Computed values for fluorine-doped crystals: distance to the site's neighbours and change in volume per atom

This table lists the distance to the site's neighbours and change in volume per atom of 6 fluorine-doped crystals. All values were calculated with PET-OMAD-S in UPET 0.3.1.

```
crystal,crystal structure,defect,mean distance to neighbours (Å),change in volume (%)
Cu2O,Pn-3m,"F-doped, cell of 24 atoms",2.001,2.858
HfWO5,Pm,"F-doped, cell of 28 atoms",2.009,-1.036
Nb2Cr2CN,P4mm,"F-doped, cell of 24 atoms",2.282,1.210
MoN,P6_3mc,"F-doped, cell of 32 atoms",2.338,1.424
ZrHfCO,R3m,"F-doped, cell of 28 atoms",2.449,1.024
Hf2Nb2PC2N,I4/mmm,"F-doped, cell of 32 atoms",2.499,1.298
```

Which crystal has the largest change in volume per atom? It is F-doped Cu2O, at 2.858 %. The smallest belongs to F-doped HfWO5, at -1.036 %. Now compare distance to the site's neighbours and change in volume per atom. In this table there is no clear relation between them. Compare two groups. Group one: the 3 crystals that contain hafnium, with a mean change in volume per atom of 0.429 %. Group two: the rest, with 1.831 %.